## Calculated surface energy and mean nearest-neighbour distance of films with (100) faces

The table lists 15 films with (100) faces together with their surface energy and mean nearest-neighbour distance. All values were calculated with MACE-MPA-0 in MACE.

| crystal | crystal structure | film | surface energy (J/m²) | mean nearest-neighbour distance (Å) |
|---|---|---|---|---|
| Sc2GeTe4(100) | I-4m2 | 8.9 Å | 0.2 | 2.826 |
| TiAu2(100) | I4/mmm | 6.8 Å | 1.5 | 2.758 |
| VCrPt4(100) | C2/m | 12.6 Å | 2.0 | 2.693 |
| Ni2Au(100) | C2/m | 19.6 Å | 0.9 | 2.555 |
| Fe3Ni2Pt(100) | Pmma | 7.3 Å | 2.2 | 2.499 |
| ZnCd2SeS2(100) | I-4m2 | 8.1 Å | 0.3 | 2.453 |
| CoGe(100) | C2/m | 5.6 Å | 1.7 | 2.370 |
| Si9C(100) | Imm2 | 7.3 Å | 1.1 | 2.156 |
| TaNbN2(100) | Imm2 | 4.4 Å | 2.6 | 2.093 |
| Sr2CN2Cl2(100) | C2/m | 4.8 Å | 0.6 | 2.021 |
| HfO2(100) | C2/m | 12.6 Å | 1.6 | 1.992 |
| Sr2LiReO6(100) | I4/m | 5.5 Å | 0.9 | 1.918 |
| ZnGeN2(100) | Pna2_1 | 11.0 Å | 1.5 | 1.885 |
| TiVO4(100) | P-42_1m | 6.8 Å | 0.7 | 1.862 |
| SnSiO4(100) | P-42_1m | 8.9 Å | 0.8 | 1.762 |

The surface energy ranges from 0.2 J/m² for Sc2GeTe4(100) to 2.6 J/m² for TaNbN2(100). So TaNbN2(100) has the highest value, and Sc2GeTe4(100) has the lowest. Does the mean nearest-neighbour distance follow the surface energy? For these crystals, no clear pattern emerges.